# Crystals that contain copper compared by density, formation energy and mean nearest-neighbour distance

Listed are 8 crystals that contain copper together with their density, formation energy and mean nearest-neighbour distance. The values were calculated in VASP 6.6.1 with PBE.

| crystal | density (g/cm³) | formation energy (eV/atom) | mean nearest-neighbour distance (Å) |
|---|---|---|---|
| NiCuHg2 (P4/mmm) | 13.3 | 0.21 | 2.7585 |
| Cu4Pt (Immm) | 11.6 | -0.08 | 2.5574 |
| CuAuSn2 (P-6m2) | 9.6 | -0.11 | 2.6872 |
| CoCuAg (P3m1) | 9.3 | 0.28 | 2.5792 |
| CuAgO (Cmme) | 6.5 | -0.29 | 1.9388 |
| CuSnO2 (Pm) | 6.5 | -0.85 | 2.0366 |
| InCuO (Aem2) | 6.0 | -0.45 | 2.0194 |
| Al7Cu (Cmmm) | 3.3 | -0.03 | 2.7360 |

For most pairs of crystals in the table, the one with the larger mean nearest-neighbour distance also has the higher formation energy. An exception is CuSnO2 compared with CuAgO: its mean nearest-neighbour distance is larger, 2.0366 Å against 1.9388 Å, yet its formation energy, -0.85 eV/atom, is lower than the -0.29 eV/atom of CuAgO. Al7Cu and CoCuAg likewise depart from the tendency: Al7Cu has the larger mean nearest-neighbour distance (2.7360 Å against 2.5792 Å), but its formation energy of -0.03 eV/atom is lower than that of CoCuAg, which is 0.28 eV/atom. PBE usually gives volumes slightly larger than measured ones, and hence densities that are slightly too low.